We calculated the ionisation energy and minimum direct gap for 9 films that contain oxygen and collected the results in the table below. The method was HSE06@PBE, and the program was GPAW. The structures used here came from an earlier relaxation with PBEsol.

| crystal | crystal structure | film | ionisation energy (eV) | minimum direct gap (eV) |
|---|---|---|---|---|
| Mg2Zn2Se3O(11-20) | – | 8 Å, O at the surface | 6.37 | 3.23 |
| SrHfO3(100) | I4/mcm | 8.6 Å | 7.21 | 5.30 |
| ZnO(10-10) | wurtzite | 14.0 Å | 7.32 | 2.51 |
| Li4SiGeO6(010) | Cm | 9.5 Å | 7.34 | 6.03 |
| InHO2(100) | Pmn2_1 | 8.2 Å | 7.55 | 3.19 |
| Ta2O5(110) | Cmmm | 11.1 Å | 7.72 | 4.75 |
| GaInO3(10-11) | R-3 | 8.6 Å | 7.79 | 2.75 |
| LiTaO3(11-20) | R3c | 10.3 Å | 8.01 | 5.31 |
| GeSnO4(100) | P-42_1m | 9.2 Å | 9.37 | 3.30 |

Of all the crystals, GeSnO4(100) had the highest ionisation energy (9.37 eV), while Mg2Zn2Se3O(11-20) had the lowest (6.37 eV). We also compared the ionisation energy with the minimum direct gap, but in this table the two showed no clear relation. With an ionisation energy of 7.72 eV, Ta2O5(110) was almost level with GaInO3(10-11) at 7.79 eV. The minimum direct gap, however, was 4.75 eV for Ta2O5(110) and 2.75 eV for GaInO3(10-11).